The following 10 crystals of space group I4/mmm that contain silicon were calculated with PBEsol, using the unnamed code. For each crystal the table shows the elastic constant C44 and electron–phonon coupling constant.

```
crystal,C44 (GPa),electron–phonon coupling λ
WSi2,212,0.083
VSi2,211,0.235
MoSi2,206,0.086
ZrCo2Si2,124,0.205
YNi2Si2,89,0.410
ZrCu2Si2,79,0.212
ZrRu2Si2,74,0.435
YPd2Si2,72,0.387
HfCu2Si2,71,0.297
HfRu2Si2,69,0.429
```

Crystals with a higher elastic constant C44 mostly have a smaller electron–phonon coupling constant, though this is a tendency and not a strict rule. The trend does not hold for VSi2 and ZrCo2Si2. The elastic constant C44 is 211 GPa for VSi2 and 124 GPa for ZrCo2Si2, while the electron–phonon coupling constant is 0.235 and 0.205 respectively, so the electron–phonon coupling constant of VSi2 is larger. Compare WSi2 and VSi2. Their elastic constants C44 are almost equal, 212 GPa and 211 GPa, while the electron–phonon coupling constant is 0.083 for WSi2 and 0.235 for VSi2.